For 13 crystals that contain fluorine, the minimum direct gap and refractive index were obtained from PBEsol calculations in VASP 6.6.1 and are collected in the following table.

```
crystal            minimum direct gap (eV)  long-wavelength refractive index
LaSeF (P6_3/mmc)                       1.6                             2.560
Cd3Br4F2 (I4/mmm)                      1.7                             1.836
CaPbF4 (R-3m)                          4.9                             1.701
ScNbF8 (Amm2)                          4.2                             1.684
Cs2PtF6 (P-3m1)                        2.6                             1.609
K2MgH2F2 (I4/mmm)                      4.7                             1.588
Na2CaOF2 (P4/mmm)                      2.2                             1.519
SrF2 (fluorite)                        7.0                             1.510
CsKF2 (P4/mmm)                         5.2                             1.493
AgBF4 (Cmcm)                           3.1                             1.486
CsKH2F4 (I422)                         6.5                             1.428
KF (rock salt)                         6.1                             1.421
CaHfF6 (Fm-3m)                         7.5                             1.396
```

A tendency for the minimum direct gap to be smaller in crystals whose refractive index is higher can be seen in the table. An exception is found for CaPbF4 and Na2CaOF2. The refractive index of CaPbF4 is higher (1.701 against 1.519), yet its minimum direct gap is larger (4.9 eV against 2.2 eV). The trend is not followed by K2MgH2F2 and AgBF4 either. With 1.588, K2MgH2F2 has the higher refractive index of the two (compared with 1.486 for AgBF4), but its minimum direct gap of 4.7 eV is larger than that of AgBF4, 3.1 eV. The refractive index of Na2CaOF2 and CsKF2 is almost the same (1.519 and 1.493), but their minimum direct gap differs clearly (2.2 eV and 5.2 eV).